The table below lists the surface energy and mean nearest-neighbour distance of 12 films that contain arsenic, all calculated with PET-MAD-S 1.6+D3(BJ) in UPET 0.3.1.

| crystal | crystal structure | film | surface energy (J/m²) | mean nearest-neighbour distance (Å) |
|---|---|---|---|---|
| Al2BAsP2(100) | I-4m2 | 9.1 Å | 1.04 | 2.19 |
| Al2GaBSb2As2(010) | Cm | 10.0 Å | 0.81 | 2.31 |
| CdSnAs2(110) | I-42d | 8.7 Å | 0.69 | 2.59 |
| GaAlAs2(010) | Cm | 7.9 Å | 0.84 | 2.42 |
| AlAs(110) | zinc blende | 8.1 Å | 0.99 | 2.42 |
| LaAs2(010) | P2_1/c | 10.2 Å | 0.96 | 2.65 |
| AlGa3Bi2As2(010) | Cm | 8.6 Å | 0.61 | 2.51 |
| AlGa2Sb2As(100) | Imm2 | 8.6 Å | 0.76 | 2.54 |
| Al2Ga3SbAs3N3(10-10) | P31m | 5.1 Å | 0.53 | 2.07 |
| Ga3In2SbAs4(100) | I-4m2 | 6.3 Å | 0.74 | 2.53 |
| GaIn4As5(100) | Imm2 | 8.6 Å | 0.69 | 2.55 |
| Ga5SbAs2P2(11-20) | R3m | 4.1 Å | 0.67 | 2.37 |

In this set of crystals, knowing the surface energy tells us little about the mean nearest-neighbour distance. The two show no clear connection.